### Point defects in crystals that contain tin: maximum gap near the Fermi level and maximum atomic spin moment

This table covers 14 point defects in crystals that contain tin. It shows maximum gap near the Fermi level and maximum atomic spin moment. These were computed with SCAN, using VASP 6.6.1. Geometry: relaxed with PBEsol before the calculations shown here.

| crystal | crystal structure | defect | max. gap near the Fermi level (eV) | max. spin moment of an atom (μB) |
|---|---|---|---|---|
| BaSnO3 | cubic perovskite | 25% V | 2.1 | 1.033 |
| Ge3Sn3N8 | Pm | Ge vacancy (site 2 of 3), cell of 27 atoms | 0.7 | 0.785 |
| Si2SnO6 | C2 | Sn vacancy, cell of 35 atoms | 1.9 | 0.731 |
| GeSn3O8 | Pmmm | N-doped, cell of 24 atoms | 1.4 | 0.626 |
| SiGeSn2O8 | I-4 | Sn vacancy (8-fold site), cell of 23 atoms | 1.4 | 0.533 |
| Cs2SnBr6 | Fm-3m | 16.7% Se | 2.1 | 0.512 |
| SnSiO4 | I-4 | 12.5% F | 1.4 | 0.456 |
| Ba2ZrSnO6 | P4/mmm | P-doped, cell of 40 atoms | 0.5 | 0.327 |
| Mg2SiSnN4 | I-4 | Mg-on-Sn antisite, cell of 32 atoms | 2.3 | 0.258 |
| Si3Ge2SnN8 | Pm | N vacancy (site 1 of 8), cell of 27 atoms | 0.9 | 0.232 |
| SnPS3 | – | 25% Tl, sheet | 1.5 | 0.223 |
| Si7SnC8 | R3m | 12.5% N | 0.6 | 0.214 |
| SnPbB2O6 | R-3 | B vacancy, cell of 39 atoms | 3.3 | 0.194 |
| Ba2TiSnO6 | Fm-3m | Ba vacancy, cell of 29 atoms | 3.1 | 0.141 |

BaSnO3 with 25% V has the largest maximum atomic spin moment, at 1.033 μB. The Ba vacancy in Ba2TiSnO6 has the smallest, at 0.141 μB. Is maximum gap near the Fermi level related to maximum atomic spin moment in this table? Not in any clear way.